**Calculated change in volume per atom and distance to the site's neighbours for point defects in crystals that contain nickel**

All 9 point defects in crystals that contain nickel in the table were calculated in MACE 0.3.16 with MACE-MPA-0, and the change in volume per atom and distance to the site's neighbours given are the resulting values.

| crystal | crystal structure | defect | change in volume (%) | mean distance to neighbours (Å) |
|---|---|---|---|---|
| NiSi | P2_13 | 6.25% Ge | 1.0 | 2.462 |
| Ni7Cu | Fm-3m | Al-doped, cell of 32 atoms | 0.4 | 2.518 |
| Ni4Si3Ge | Pm | 16.7% Zn | 1.5 | 2.553 |
| Fe3Ni13 | P-6m2 | Pd-doped, cell of 48 atoms | 1.0 | 2.561 |
| La2MgNi2 | P4/mbm | 12.5% Zn | 1.7 | 2.587 |
| ZrNiSn | I-4m2 | Al-doped, −1% biaxial strain in the (001) plane, cell of 24 atoms | -0.5 | 2.595 |
| VCo4Ni3Si4 | Pm | Al-doped, cell of 24 atoms | 1.7 | 2.600 |
| Co2NiSi6 | P-3m1 | 25% Al | 6.2 | 2.691 |
| Al2Ni | CdI2 type | 25% Cd | 7.3 | 2.717 |

- The distance to the site's neighbours ranges from 2.462 Å for NiSi with 6.25% Ge up to 2.717 Å for Al2Ni with 25% Cd.
- On the whole, crystals with a larger change in volume per atom also have a larger distance to the site's neighbours, though the trend is not strict.
- One exception is Ni4Si3Ge with 16.7% Zn against Al-doped ZrNiSn: Ni4Si3Ge with 16.7% Zn has the larger change in volume per atom (1.5 % against -0.5 %), yet its distance to the site's neighbours is smaller, at 2.553 Å compared with 2.595 Å.